## Distance to the site's neighbours and maximum gap near the Fermi level of point defects in crystals that contain yttrium

The table lists the distance to the site's neighbours and maximum gap near the Fermi level of 11 point defects in crystals that contain yttrium, calculated with PBEsol in the unnamed plane-wave code.

| crystal | crystal structure | defect | mean distance to neighbours (Å) | max. gap near the Fermi level (eV) |
|---|---|---|---|---|
| YAlAsP | Pmm2 | Te-doped, cell of 32 atoms | 2.8658 | 0.5 |
| LuYCl6 | – | S-doped, sheet, cell of 32 atoms | 2.6703 | 3.4 |
| LuYGa2O6 | Imm2 | 8.33% Cl | 2.4934 | 2.5 |
| LaLuY2O6 | P3m1 | Mg-doped, cell of 40 atoms | 2.4168 | 3.9 |
| Y2ScInN4 | C2/m | Mg-doped, cell of 32 atoms | 2.3540 | 0.9 |
| YSc4InN6 | Cm | Sn-doped, cell of 24 atoms | 2.2648 | 0.8 |
| YAlO3 | Pnma | 4.17% P | 2.2131 | 3.3 |
| YAl2InN4 | P-42m | 12.5% C | 2.1149 | 0.7 |
| YCuO2 | R-3m | S-doped, cell of 52 atoms | 2.0082 | 2.5 |
| YNbO4 | P2/c | 12.5% N | 1.9704 | 2.0 |
| YTaO4 | C2/c | Mo-doped, cell of 24 atoms | 1.8765 | 2.5 |

No clear trend connects distance to the site's neighbours with maximum gap near the Fermi level in this table. Mean distance to the site's neighbours: 2.5268 Å for the 3 crystals that contain lutetium, 2.2085 Å for the others. Te-doped YAlAsP tops the table in distance to the site's neighbours with 2.8658 Å, while Mo-doped YTaO4 is at the bottom with 1.8765 Å.